I ran r2SCAN+D3(BJ) calculations in GPAW 26.7.0 for 7 crystals of space group P4mm that contain oxygen, and the table gives their band gap and formation energy. I did not calculate the mean atomic mass. It comes directly from the chemical formula.

```
crystal    band gap (eV)  formation energy (eV/atom)  mean atomic mass (u)
ZnCu2SnO4            0.0                       -0.87                  46.9
CuSnO2               0.0                       -0.87                  53.6
CdSnO2               0.6                       -1.13                  65.8
CdSn5O6              0.0                       -1.28                  66.8
ZnSn5O6              0.6                       -1.34                  62.9
MgSn3O4              1.2                       -1.65                  55.6
MgTiO3               3.4                       -2.98                  24.0
```

Crystals with a higher formation energy mostly have a smaller band gap. CdSnO2 does not follow this: its formation energy is higher than that of CdSn5O6 (-1.13 eV/atom against -1.28 eV/atom), yet its band gap is larger (0.6 eV against 0.0 eV).